Listed below are 16 crystals of space group C2/m with their mean nearest-neighbour distance and density, as obtained from LDA calculations in GPAW 26.7.0. The mean atomic mass is not a calculated result. It follows from the chemical formula.

```
crystal,mean atomic mass (u),mean nearest-neighbour distance (Å),density (g/cm³)
Y6ScInN8,50,2.343,6.287
CoNi3Si8,38,2.288,5.064
CoGeTe2,97,2.638,8.036
ZrTiN2,42,2.133,6.693
TiO2,27,1.839,3.825
SiGe,50,2.361,3.995
W6C5,106,2.123,16.639
HfPbH6,49,2.029,9.892
InSe,97,2.644,6.565
W3Si4Ge2,90,2.594,10.938
TaMnGe4,88,2.601,10.162
Ta3Nb2,146,2.790,14.139
Sb4Te5Se,120,2.976,6.750
Hf3TiSe8,101,2.549,7.427
RuWSi4,66,2.546,8.494
BaCO3,39,1.554,4.432
```

The density is highest for W6C5 (16.639 g/cm³) and lowest for TiO2 (3.825 g/cm³). Crystals with a higher density tend to have a higher mean atomic mass.

An exception is HfPbH6: its density is higher than that of InSe (9.892 g/cm³ against 6.565 g/cm³), but its mean atomic mass is lower (49 u against 97 u). For InSe the volume per atom is 24.51 Å³, for HfPbH6 it is 8.22 Å³. This difference outweighs the higher mean atomic mass of InSe and makes InSe the less dense crystal. Averaged over the 3 crystals that contain tungsten, the density is 12.024 g/cm³. Over the others it is 7.174 g/cm³. Although ZrTiN2 and Sb4Te5Se are close in density, at 6.693 g/cm³ and 6.750 g/cm³, they differ clearly in mean atomic mass, at 42 u and 120 u.